**Band gap and net spin moment per atom for a set of crystals of space group C2/m that contain oxygen**

For 6 crystals of space group C2/m that contain oxygen, the band gap and net spin moment per atom were calculated with r2SCAN+rVV10 using VASP, and the results are collected in the table below. The calculations were performed on crystal structures that had first been relaxed with r2SCAN. Unlike the other columns, the mean atomic mass is not calculated but is determined by the formula alone.

```
crystal    band gap (eV)  net moment per atom (μB)  mean atomic mass (u)
FeRuBi2O6          0.000                       0.6                 67.09
MgFeO2             0.000                       0.0                 28.04
Cu2As2O7           0.705                       0.2                 35.36
Co2As2O7           1.322                       0.5                 34.52
MgMnO2             2.170                       0.0                 27.81
MnH4Br2O2          2.932                       0.6                 27.86
```

A similar mean atomic mass, 28.04 u for MgFeO2 and 27.86 u for MnH4Br2O2, does not imply a similar band gap: the values are 0.000 eV and 2.932 eV. The mean atomic mass and the band gap tend to move in opposite directions: crystals with a higher mean atomic mass mostly show a smaller band gap. Cu2As2O7 departs from this tendency: its mean atomic mass is higher than that of MgFeO2 (35.36 u against 28.04 u), yet its band gap is larger (0.705 eV against 0.000 eV).